The table below lists the elastic constant C33, maximum zone-centre phonon frequency without LO shift and elastic constant C11 of 8 crystals that contain iodine. All values were calculated with MACE-MPA-0 in MACE.

```
crystal,C33 (GPa),"max. phonon at Γ, no LO shift (cm⁻¹)",C11 (GPa)
Zr2Fe2AsI (R3m),218.8,245.87,219
Y3C2I (P-3m1),120.7,463.91,172
Cu2ICl (R-3m),67.5,152.88,61
In2ICl (P4/mmm),35.2,70.61,26
NaAgIBr (R3m),31.2,134.15,20
In3ICl2 (P-6m2),30.9,141.47,18
KTlI2 (P4/mmm),28.9,109.58,30
Rb2AgI3 (P-3m1),26.9,121.74,13
```

Of all the crystals in the table, Y3C2I has the highest maximum zone-centre phonon frequency without LO shift, 463.91 cm⁻¹, and In2ICl has the lowest, 70.61 cm⁻¹. As a general tendency, the maximum zone-centre phonon frequency without LO shift is higher where the elastic constant C33 is higher. The trend is not followed by In2ICl and In3ICl2. The elastic constant C33 of In2ICl is higher (35.2 GPa, against 30.9 GPa for In3ICl2), while the maximum zone-centre phonon frequency without LO shift of In2ICl, at 70.61 cm⁻¹, is lower than the 141.47 cm⁻¹ of In3ICl2.